Crystals of space group Imm2: minimum direct gaps

For 7 crystals of space group Imm2, minimum direct gaps were computed. The method was LDA, and the program was Elk. The table shows the results. Before these calculations, the structures had been relaxed with PBEsol. Unlike the other values, the mean atomic mass is fixed by the formula.

| crystal | minimum direct gap (eV) | mean atomic mass (u) |
|---|---|---|
| Al3As2P | 1.49 | 44 |
| YScInN3 | 1.43 | 48 |
| AlIn2P3 | 1.17 | 58 |
| AlGa2As2P | 0.99 | 58 |
| TaNbN2 | 0.63 | 75 |
| In2BAsP2 | 0.54 | 63 |
| GaIn2AsP2 | 0.35 | 73 |

Al3As2P has the largest minimum direct gap in the table, 1.49 eV. The smallest minimum direct gap belongs to GaIn2AsP2, with 0.35 eV. Sorted by mean atomic mass, the crystals show a mostly falling minimum direct gap. A crystal with a higher mean atomic mass usually has a smaller minimum direct gap. Compare TaNbN2 and In2BAsP2. For TaNbN2, the mean atomic mass is 75 u, for In2BAsP2 it is 63 u. So the mean atomic mass of TaNbN2 is higher. But the minimum direct gap of TaNbN2, 0.63 eV, is larger than that of In2BAsP2, 0.54 eV. For the 3 crystals that contain aluminium, the minimum direct gap averages 1.22 eV. For the remaining crystals it averages 0.74 eV.